Summary of minimum direct gaps in crystals with the rock-salt structure

The table lists the minimum direct gaps of 9 crystals with the rock-salt structure, calculated with PBE in FLEUR. Before these calculations, the crystal structures were relaxed with PBEsol. Mean atomic mass is set by the formula alone and is not a calculated quantity.

| crystal | minimum direct gap (eV) | mean atomic mass (u) |
|---|---|---|
| BaTe | 1.9 | 132.47 |
| SrTe | 2.4 | 107.61 |
| AgBr | 2.7 | 93.89 |
| RbBr | 4.4 | 82.69 |
| AgCl | 3.2 | 71.66 |
| CaTe | 2.6 | 83.84 |
| ZnO | 2.4 | 40.69 |
| CsBr | 4.5 | 106.41 |
| MgTe | 2.3 | 75.95 |

No clear link between mean atomic mass and minimum direct gap appears in these data. Mean minimum direct gap: 3.9 eV for the 3 crystals that contain bromine, 2.5 eV for the others.